Calculated density and volume per atom for crystals of space group R-3m

We run vdW-DF2 calculations in VASP on 6 crystals of space group R-3m and collect their density and volume per atom in the table below.

| crystal | density (g/cm³) | volume per atom (Å³) |
|---|---|---|
| BaSnF6 | 4.8 | 16.103 |
| SrNiCl6 | 2.9 | 25.311 |
| Mg3ZnC4N8 | 2.7 | 11.382 |
| BaSiF6 | 4.2 | 13.800 |
| MgCN2 | 2.4 | 11.304 |
| BaGeF6 | 4.6 | 14.745 |

Volume per atom and density tend to move together here: a larger volume per atom usually comes with a higher density. SrNiCl6 breaks this: its volume per atom is 25.311 Å³ against 14.745 Å³ for BaGeF6, so it has the larger volume per atom, yet its density of 2.9 g/cm³ is lower than the 4.6 g/cm³ of BaGeF6.

We get the density by dividing the mean atomic mass by the volume per atom. If the mass is in u and the volume in Å³, a factor of 1.6605 turns the result into g/cm³. If we split the table, the 3 crystals that contain fluorine average 4.5 g/cm³ in density, while the rest average 2.7 g/cm³. BaSnF6 has the highest density in the table, 4.8 g/cm³, and MgCN2 has the lowest, 2.4 g/cm³.